**Films that contain gallium: electron affinity and ionisation energy**

For 7 films that contain gallium, the table gives the electron affinity and ionisation energy obtained from WC calculations in SIESTA. The crystal structures had been relaxed with LDA before these calculations.

| crystal | crystal structure | film | electron affinity (eV) | ionisation energy (eV) |
|---|---|---|---|---|
| Al2Ga3N5(110) | – | 8 Å, Al at the surface | 3.6 | 5.284 |
| AlGa2P3(11-20) | P3m1 | 3.8 Å | 3.6 | 5.568 |
| GaN(110) | – | 8 Å, Ga at the surface | 4.0 | 5.640 |
| GaAs(110) | Pa-3 | 9.7 Å | 4.2 | 4.628 |
| Ga3In2N5(110) | – | 8 Å, In at the surface | 4.5 | 4.539 |
| GaInSbAs(11-20) | R3m | 6.4 Å | 4.7 | 4.714 |
| Ga3B2N5(110) | – | 8 Å, B at the surface | 4.7 | 5.970 |

Between the electron affinity and the ionisation energy, no clear relation can be seen in these results. The ionisation energy ranges from 4.539 eV for Ga3In2N5(110) to 5.970 eV for Ga3B2N5(110).